Crystals that contain strontium and their computed density, mean nearest-neighbour distance and band gap

Calculations with AM05 in SIESTA 5.4.2 supply the density, mean nearest-neighbour distance and band gap of 11 crystals that contain strontium, and the table collects the results. The mean atomic mass requires no calculation of the crystal at all, since it follows from the formula. It should be kept in mind that such calculations say nothing about whether every one of these crystals can be made. Some of them are known only on paper.

| crystal | density (g/cm³) | mean nearest-neighbour distance (Å) | mean atomic mass (u) | band gap (eV) |
|---|---|---|---|---|
| SrMgTeSe (R3m) | 4.669 | 2.9612 | 79.62 | 1.92 |
| SrZrO3 (I4/mcm) | 5.442 | 2.1922 | 45.37 | 3.58 |
| SrMg2Sb2 (P-3m1) | 4.185 | 2.9796 | 75.95 | 1.07 |
| SrHfCuO4 (I4mm) | 7.612 | 2.0544 | 56.24 | 0.00 |
| Sr3HfF10 (Pmmm) | 5.684 | 2.2923 | 45.10 | 4.84 |
| SrZn2P2 (P-3m1) | 4.647 | 2.5634 | 56.07 | 0.83 |
| SrLa (CsCl type) | 4.461 | 3.7976 | 113.27 | 0.00 |
| SrF2 (fluorite) | 4.263 | 2.5141 | 41.87 | 6.97 |
| BaSrZrTiO6 (Pm) | 5.723 | 2.1511 | 46.00 | 2.24 |
| SrAg2Ge2 (I4/mmm) | 7.034 | 2.7243 | 89.72 | 0.00 |
| BaSrBi (Imm2) | 5.854 | 3.4991 | 144.64 | 0.00 |

If we order the crystals by mean atomic mass, we see that those with a higher mean atomic mass mostly also have a larger mean nearest-neighbour distance, though not in every case. SrHfCuO4 and SrF2 run against this tendency. SrHfCuO4 has the higher mean atomic mass (56.24 u against 41.87 u), while its mean nearest-neighbour distance of 2.0544 Å is smaller than the 2.5141 Å of SrF2. The two ends of the table in mean nearest-neighbour distance are SrLa, with 3.7976 Å, and SrHfCuO4, with 2.0544 Å, the former having the largest mean nearest-neighbour distance and the latter the smallest mean nearest-neighbour distance.